The minimum direct gaps in this table come from mBJ calculations in VASP 6.6.1 and cover 14 crystals that contain nitrogen. I used structures that had already been relaxed with PBEsol. The mean atomic mass column comes from the chemical formula alone.

| crystal | structure | mean atomic mass (u) | minimum direct gap (eV) |
|---|---|---|---|
| AlB3N4 | P-43m | 14.4 | 5.0 |
| LiSiNO | Pca2_1 | 16.3 | 7.4 |
| AlBN2 | Pmn2_1 | 16.5 | 5.8 |
| ScAlN2 | P-4m2 | 25.0 | 4.2 |
| YAl2N3 | Immm | 30.8 | 2.9 |
| Zr3Si3N8 | R3 | 33.6 | 3.3 |
| CsCdN3O6 | R3 | 34.8 | 4.1 |
| CdCN2 | R-3m | 38.1 | 4.0 |
| Sc2InN3 | Immm | 41.1 | 2.6 |
| GaN | zinc blende | 41.9 | 2.9 |
| AlGa4InN6 | Cm | 42.1 | 2.5 |
| Ca6SbPN2 | P4/mmm | 42.1 | 1.2 |
| Y3AlN4 | P-43m | 43.7 | 1.9 |
| AlGaIn2N4 | R3m | 47.8 | 1.3 |

Crystals with a higher mean atomic mass mostly have a smaller minimum direct gap, though not in every case. One case against the trend: for CdCN2 the mean atomic mass is 38.1 u and the minimum direct gap is 4.0 eV, for YAl2N3 the mean atomic mass is 30.8 u and the minimum direct gap is 2.9 eV. The higher mean atomic mass here comes with the larger minimum direct gap. The 3 crystals that contain indium have a mean minimum direct gap of 2.1 eV. The others average 3.9 eV.